For 8 crystals that contain germanium, the density and mean nearest-neighbour distance were calculated with PET-OMat-S in UPET and collected in the table below. The mean atomic mass was not a calculated result. It followed directly from the chemical formula.

| crystal | structure | density (g/cm³) | mean nearest-neighbour distance (Å) | mean atomic mass (u) |
|---|---|---|---|---|
| In4GeSb2Se | I-42m | 5.2 | 2.737 | 106.8 |
| MgIr2Ge | Heusler | 13.8 | 2.661 | 120.3 |
| LaAlGe | P-6m2 | 5.6 | 2.776 | 79.5 |
| Si3Ge4C | R3m | 4.2 | 2.262 | 48.3 |
| SrCu2Ge2 | I4/mmm | 6.4 | 2.651 | 72.0 |
| SrAg2Ge2 | I4/mmm | 6.7 | 2.764 | 89.7 |
| Ni8SiGe3 | P-6m2 | 8.5 | 2.371 | 59.6 |
| ZrGe2 | Cmcm | 7.1 | 2.718 | 78.8 |

A higher mean atomic mass mostly went together with a larger mean nearest-neighbour distance. An exception was MgIr2Ge: its mean atomic mass of 120.3 u was higher than the 79.5 u of LaAlGe, yet its mean nearest-neighbour distance, 2.661 Å, was smaller than that of LaAlGe, 2.776 Å. No crystal in the table exceeded LaAlGe in mean nearest-neighbour distance, which came to 2.776 Å, and none fell below Si3Ge4C, at 2.262 Å.